Crystals of space group R3m that contain phosphorus: mean nearest-neighbour distance, formation energy and elastic constant C33

For 13 crystals of space group R3m that contain phosphorus, mean nearest-neighbour distance, formation energy and elastic constant C33 were calculated with PET-OMAD-S in UPET 0.3.1 and are tabulated below. Mean atomic masses are taken from the formulas rather than computed.

```
crystal	mean nearest-neighbour distance (Å)	mean atomic mass (u)	formation energy (eV/atom)	C33 (GPa)
B2PN	1.6798	17	-0.38	611.1
B5As2PN2	1.7547	26	-0.10	496.9
InBP2	2.1183	47	0.12	229.7
Al4InP5	2.3800	38	-0.48	150.8
Ga2In5P7	2.4679	66	-0.23	131.2
In8As4PN3	2.3356	81	0.06	130.8
AlIn4P5	2.4868	64	-0.26	128.4
In4As3P	2.6010	89	-0.19	104.2
In5As4P	2.6079	90	-0.19	102.2
CdSnP2	2.4981	73	-0.02	99.2
Ga3InSb3P	2.5257	90	-0.12	96.8
BBiAsP	2.1659	81	0.29	75.1
LiAlPI	2.4093	48	-0.17	37.2
```

Extremes of elastic constant C33: B2PN at 611.1 GPa and LiAlPI at 37.2 GPa. Where the elastic constant C33 is higher, the mean atomic mass is usually lower. The trend does not hold for In4As3P and LiAlPI: with a higher elastic constant C33 (104.2 GPa against 37.2 GPa), In4As3P has a higher mean atomic mass (89 u against 48 u). The trend also fails for In5As4P versus BBiAsP, where the higher elastic constant C33 of In5As4P (102.2 GPa vs. 75.1 GPa) is accompanied by a higher mean atomic mass (90 u vs. 81 u). Crystals that contain nitrogen (3 in total) average 412.9 GPa in elastic constant C33, the others 115.5 GPa.